# Table of density, volume per atom and band gap for crystals that contain sulfur

Using VASP and r2SCAN+rVV10, the density, volume per atom and band gap were calculated for 10 crystals that contain sulfur, as listed in the table below.

```
crystal     structure  density (g/cm³)  volume per atom (Å³)  band gap (eV)
Ga3InSe3S        P3m1              5.0                 24.86           1.24
Mg2SeS          P-4m2              2.7                 24.13           3.44
Nb2Te2SeS        P3m1              6.4                 23.95           0.00
CdHgS2            R3m              6.6                 23.58           0.00
WSnSe2S2         P3m1              6.6                 21.93           0.00
MoTeS           P-6m2              6.6                 21.58           0.00
ReTeS          P6_3mc              9.2                 20.86           0.00
Nb3Au2TeS6      P-62m              7.1                 19.22           0.00
NiPS3            C2/m              3.3                 18.45           1.40
PdPtS2            R3m              8.6                 17.60           0.00
```

A larger band gap tends to come with a lower density in this table.